# Computed elastic constant C11, elastic constant C12, lattice parameter a and longitudinal speed of sound of selected crystals with the Heusler structure

We computed the elastic constant C11, elastic constant C12, lattice parameter a and longitudinal speed of sound of 15 crystals with the Heusler structure with SevenNet-l3i5 in SevenNet 0.13.0. The values are listed below.

\begin{tabular}{lrrrr}
\hline
crystal & C11 (GPa) & C12 (GPa) & a (Å) & longitudinal speed of sound (km/s) \\
\hline
AlNiRu2 & 269.71 & 222.22 & 5.9214 & 5.838 \\
TaFe2W & 228.35 & 222.07 & 6.0724 & 4.303 \\
Ru2SiGe & 316.38 & 213.92 & 5.9723 & 5.536 \\
TaAgRu2 & 270.98 & 212.55 & 6.3428 & 4.703 \\
CoRu2Sn & 238.94 & 212.36 & 6.1673 & 5.009 \\
AlFe2Mo & 272.47 & 212.18 & 5.8546 & 6.250 \\
FeRu2Sn & 256.52 & 210.86 & 6.1807 & 5.235 \\
Ni2WSn & 229.32 & 193.05 & 6.1000 & 4.588 \\
Ru2SiAs & 258.73 & 190.58 & 5.9994 & 5.010 \\
Hf2NiRu & 218.24 & 155.22 & 6.4471 & 4.119 \\
ZrAlCu2 & 161.27 & 120.41 & 6.2450 & 5.061 \\
YInCu2 & 115.21 & 69.16 & 6.6481 & 3.998 \\
LuYCu2 & 108.66 & 55.18 & 6.8656 & 3.643 \\
ErYCu2 & 106.83 & 53.78 & 6.9120 & 3.684 \\
NaLi2Sb & 41.21 & 22.44 & 6.8424 & 3.573 \\
\hline
\end{tabular}

In most cases, a higher longitudinal speed of sound goes together with a higher elastic constant C11. The trend does not hold for FeRu2Sn and TaAgRu2. Although FeRu2Sn has the higher longitudinal speed of sound of the two (5.235 km/s against 4.703 km/s), its elastic constant C11 is lower than that of TaAgRu2 (256.52 GPa against 270.98 GPa). The tendency is broken again by ZrAlCu2 and Ni2WSn. For ZrAlCu2 we find a higher longitudinal speed of sound than for Ni2WSn, namely 5.061 km/s against 4.588 km/s, and yet an elastic constant C11 of 161.27 GPa, which is lower than the 229.32 GPa found for Ni2WSn. For the 3 crystals that contain yttrium, the mean elastic constant C11 comes to 110.23 GPa. The other crystals give a mean of 230.18 GPa. The highest elastic constant C11 in the table belongs to Ru2SiGe, with 316.38 GPa, and the lowest elastic constant C11 to NaLi2Sb, with 41.21 GPa.